**Crystals of space group I4/mmm: lattice parameter a, formation energy and Fermi velocity**

Calculations with BLYP in VASP provide the lattice parameter a, formation energy and Fermi velocity of the 6 crystals of space group I4/mmm shown in the table below. Unlike the other quantities, the mean atomic mass is not calculated but derived from the chemical formula.

| crystal | mean atomic mass (u) | a (Å) | formation energy (eV/atom) | mean Fermi velocity (×10⁵ m/s) |
|---|---|---|---|---|
| Al3Cu | 36 | 3.99 | −0.06 | 13.086 |
| HfAl3 | 65 | 3.99 | −0.39 | 6.472 |
| TaAl3 | 65 | 3.89 | −0.32 | 3.293 |
| Al3Ni | 35 | 3.88 | −0.23 | 7.108 |
| Nb2Ru | 96 | 3.27 | −0.18 | 3.758 |
| Ta2Ru | 154 | 3.25 | −0.28 | 3.690 |

The mean atomic mass and the Fermi velocity move in opposite directions in most cases, though not in every pair of crystals. Nb2Ru departs from this trend. Its mean atomic mass is higher than that of TaAl3 (96 u against 65 u), yet its Fermi velocity is higher (3.758 ×10⁵ m/s against 3.293 ×10⁵ m/s). Of the crystals listed, Al3Cu has the highest Fermi velocity, at 13.086 ×10⁵ m/s, and TaAl3 the lowest Fermi velocity, at 3.293 ×10⁵ m/s.